Densities of states near the Fermi level, calculated with revTPSS in VASP, for 7 crystals of space group C2/m that contain tin. Values are below. Structures were relaxed beforehand with a different method, PBEsol. Mean atomic mass is not a calculated result. It follows from the formula.

| crystal | DOS within 0.2 eV of the Fermi level (states/eV per atom) | mean atomic mass (u) |
|---|---|---|
| Na6ZnSn2 | 0.10 | 48.97 |
| Ni3Sn2Sb2 | 0.42 | 93.86 |
| Co3AuSn4 | 0.59 | 106.08 |
| Cu3AuSn4 | 0.31 | 107.81 |
| AuPd3Sn4 | 0.44 | 123.88 |
| Ag3AuSn4 | 0.36 | 124.43 |
| In2Au3Sn | 0.29 | 156.54 |

Mean atomic mass shows no clear dependence on density of states near the Fermi level in these rows.